We start with a table of 7 crystals of three elements. Its columns show the minimum direct gap, volume per atom, density and formation energy, each calculated with VASP 6.6.1 at the PBE level.

| crystal | minimum direct gap (eV) | volume per atom (Å³) | density (g/cm³) | formation energy (eV/atom) |
|---|---|---|---|---|
| AlGa4N5 (C2/m) | 0.95 | 9.492 | 6.576 | -0.22 |
| YGaAs2 (P3m1) | 0.39 | 29.129 | 4.396 | -0.55 |
| HfSn3S8 (R-3m) | 0.80 | 24.273 | 4.510 | -0.62 |
| ScInSe3 (R-3c) | 1.06 | 26.437 | 4.983 | -0.99 |
| Hf3Si3N8 (P-6) | 2.29 | 13.686 | 6.342 | -1.16 |
| LaSO (Cmce) | 2.00 | 19.638 | 5.270 | -2.66 |
| LuTaO4 (I4_1md) | 3.56 | 13.144 | 8.841 | -3.16 |

- In most cases, a crystal whose minimum direct gap is larger has a lower formation energy.
- Compared with YGaAs2, AlGa4N5 has the larger minimum direct gap (0.95 eV against 0.39 eV), yet its formation energy of -0.22 eV/atom is higher than the -0.55 eV/atom of YGaAs2.
- The formation energy ranges from -3.16 eV/atom for LuTaO4 up to -0.22 eV/atom for AlGa4N5.